Table: maximum atomic spin moments for crystals that contain barium

We ran r2SCAN calculations in VASP on 17 crystals that contain barium and collected their maximum atomic spin moments in the table below. The atomic positions and cell shapes used here were obtained earlier with PBE+U. The mean atomic mass column is taken from the formula, not from any of the runs.

```
crystal       structure  max. spin moment of an atom (μB)  mean atomic mass (u)
Ba4MnOs2O12         R3m                               4.0                    62
Ba2VIrO6          Fm-3m                               0.0                    61
BaV2Bi2O9        Cmc2_1                               0.0                    57
Ba2CrGaO5          Imma                               2.9                    53
Ba3Cr2O5F2       I4/mmm                               2.8                    53
Ba2SrNi2O6       I4/mmm                               1.0                    52
BaSr2Mn2O5         Immm                               3.8                    50
Ba2YMn3O7          Pmmm                               4.2                    49
Ba2MnGe2O7      P-42_1m                               4.5                    49
KBa2Ni3O6          Fmmm                               0.4                    49
Ba3Cr4O9            R-3                               2.8                    48
Ba2NaMn3O6         Fmmm                               3.2                    47
Ba3V2AlO9            Cm                               0.9                    46
Ba3CaV4O12         Pmmm                               1.2                    42
Ba2Mn5Ge3O18        P-6                               3.0                    38
BaCaV2O6           Cmcm                               0.9                    38
BaV2Cr2O8            P1                               3.0                    36
```

As far as this table goes, the mean atomic mass and the maximum atomic spin moment are not related in any obvious way. Ba4MnOs2O12 and Ba2VIrO6 have nearly the same mean atomic mass, 62 u and 61 u, but clearly different values of the maximum atomic spin moment, 4.0 μB and 0.0 μB. The mean maximum atomic spin moment is 3.8 μB among the 6 crystals that contain manganese and 1.4 μB among the rest. Not every crystal listed here need exist outside the calculation. Calculations of this kind do not show whether they can all be made, and some exist only on paper.